A table of formation energy and mean nearest-neighbour distance for crystals of three elements

Using PET-MAD-S 1.6 in UPET 0.3.1, we calculated the formation energy and mean nearest-neighbour distance of 9 crystals of three elements, and the results are listed below. Mean atomic mass needs no calculation of the crystal. It is fixed by the formula.

```
crystal          structure  mean atomic mass (u)  formation energy (eV/atom)  mean nearest-neighbour distance (Å)
SrAl2Si2             P-3m1                  39.6                     -0.3638                                 2.66
PtBiTe               P2_13                 177.2                     -0.3786                                 2.78
Y3GaC                Pm-3m                  69.7                     -0.6458                                 2.62
Si3Ge3N8                Pm                  29.6                     -0.7392                                 1.76
Zn5TeS4              I-4m2                  58.3                     -0.9006                                 2.38
ZrTaC2                C2/m                  74.0                     -0.9133                                 2.26
BaTiS3    cubic perovskite                  56.3                     -1.9579                                 2.61
Tl3SiF7             P4/mbm                  70.4                     -2.7059                                 2.11
Mg4ClF7                 Pm                  22.1                     -3.5085                                 2.04
```

The table spans mean nearest-neighbour distance values from 1.76 Å for Si3Ge3N8 up to 2.78 Å for PtBiTe. In most cases, the crystals with a higher formation energy also show a larger mean nearest-neighbour distance. Exceptions exist. Take Si3Ge3N8: its formation energy, -0.7392 eV/atom, is higher than that of BaTiS3, -1.9579 eV/atom. Yet its mean nearest-neighbour distance, 1.76 Å, is smaller than that of BaTiS3, 2.61 Å.